Results for films that contain aluminium: electron affinity, band gap and ionisation energy

For 15 films that contain aluminium, the electron affinity, band gap and ionisation energy were computed with SIESTA using PBEsol. The values are collected in the table below. Geometries were taken from an earlier relaxation with r2SCAN.

```
crystal            crystal structure    film  electron affinity (eV)  band gap (eV)  ionisation energy (eV)
Al5As3P2(100)                  I-4m2   4.0 Å                     3.5          2.052                   5.556
AlGaInAs3(11-20)                P3m1   6.2 Å                     4.7          0.440                   5.136
Al3GaBiAs3(11-20)                R3m   8.3 Å                     3.9          0.806                   4.730
AlGa3InP5(11-20)                 R3m   7.8 Å                     4.0          1.265                   5.283
Ga3AlAs4(11-20)                 P3m1   8.0 Å                     3.7          1.517                   5.261
K2NaAlF6(110)                  Fm-3m  11.5 Å                     1.5          5.798                   7.330
Al2Ga3Sb5(100)                  Imm2   8.7 Å                     3.8          0.747                   4.591
AlGaIn4N6(010)                    Cm  10.2 Å                     4.3          0.741                   5.051
YSc2AlInN5(010)                 Imm2   6.9 Å                     2.9          0.841                   3.744
Al4Sb3As(11-20)                  R3m  10.7 Å                     4.3          0.567                   4.820
AlGa2N3(100)                  Cmc2_1  14.2 Å                     3.5          2.406                   5.899
ScAlN2(010)                       Cm  10.1 Å                     1.6          2.669                   4.257
Sc3Al2N5(100)                   C2/m   8.8 Å                     2.9          0.900                   3.769
AlGa2As2P(010)                    Cm   4.0 Å                     3.6          1.858                   5.464
AlBSbN(11-20)                   P3m1   3.4 Å                     3.1          1.705                   4.776
```

Within this set, AlGaInAs3(11-20) shows the largest electron affinity and K2NaAlF6(110) the smallest. Crystals with a larger electron affinity tend to have a smaller band gap. Counter to this trend, the electron affinity of AlGa2As2P(010) (3.6 eV) is larger than that of YSc2AlInN5(010) (2.9 eV), and yet the band gap of AlGa2As2P(010) (1.858 eV) is larger than that of YSc2AlInN5(010) (0.841 eV). The 3 crystals that contain scandium have a mean electron affinity of 2.5 eV, compared with 3.7 eV for the rest.